# Calculated Poisson's ratio, longitudinal speed of sound and band gap of crystals that contain barium

The table lists the Poisson's ratio, longitudinal speed of sound and band gap of 8 crystals that contain barium, calculated with LDA in SIESTA.

\begin{tabular}{lrrrr}
\hline
crystal & structure & Poisson's ratio & longitudinal speed of sound (km/s) & band gap (eV) \\
\hline
BaSr3Cl8 & Pm-3m & 0.35 & 4.3 & 5.3 \\
BaCl2 & fluorite & 0.34 & 3.9 & 5.6 \\
BaF2 & fluorite & 0.33 & 4.6 & 6.7 \\
Ba3SrF8 & Pm-3m & 0.33 & 4.8 & 6.4 \\
BaSrW2O8 & I-4 & 0.33 & 4.2 & 4.3 \\
Ba2BiAsO6 & Fm-3m & 0.29 & 5.6 & 1.3 \\
BaMg3O4 & Pm-3m & 0.26 & 7.0 & 0.0 \\
BaZrN2 & R-3m & 0.24 & 6.5 & 0.0 \\
\hline
\end{tabular}

For the 3 crystals that contain oxygen, the band gap averages 1.9 eV. The remaining crystals average 4.8 eV. A higher Poisson's ratio tends to accompany a larger band gap, though not in every case. BaSr3Cl8 departs from this tendency: its Poisson's ratio is higher than that of BaF2 (0.35 against 0.33), yet its band gap is smaller (5.3 eV against 6.7 eV).

Compared with measurement, the band gaps from LDA are typically too small.